The table below lists 12 crystals that contain caesium with their longitudinal speed of sound, elastic constant C12 and minimum direct gap. All of these values come from PBEsol calculations run in VASP.

```
crystal                     longitudinal speed of sound (km/s)  C12 (GPa)  minimum direct gap (eV)
Cs2TiAg2Te4 (P4_2/mcm)                                   2.602       12.1                    1.156
Cs2HgF4 (I4/mmm)                                         2.875       15.4                    3.366
CsRbPtI6 (F-43m)                                         1.893        9.3                    0.336
CsSr2AsCl2 (P-6m2)                                       3.392       21.6                    0.480
CsKCdSe2 (P-4m2)                                         2.984       19.8                    1.159
CsI (rock salt)                                          2.030        2.6                    3.893
CsPbBr3 (cubic perovskite)                               2.631        6.5                    1.446
Cs2NaYCl6 (Fm-3m)                                        3.335        9.8                    5.044
CsKNb2O6 (P4/mmm)                                        7.744      129.8                    1.451
CsAlSe2 (Fd-3m)                                          3.363       28.7                    0.570
CsPbF3 (cubic perovskite)                                3.410       20.3                    2.597
CsYF4 (R-3m)                                             4.362       44.5                    7.151
```

Of all the crystals here, CsKNb2O6 has the highest longitudinal speed of sound, at 7.744 km/s, and CsRbPtI6 has the lowest, at 1.893 km/s. Roughly speaking, the crystals that have the higher elastic constant C12 are also the ones with the higher longitudinal speed of sound, though there are exceptions. Cs2HgF4 and Cs2NaYCl6 go against the trend. Cs2HgF4 has the higher elastic constant C12 of the two (15.4 GPa versus 9.8 GPa), but its longitudinal speed of sound of 2.875 km/s is lower than the 3.335 km/s we get for Cs2NaYCl6.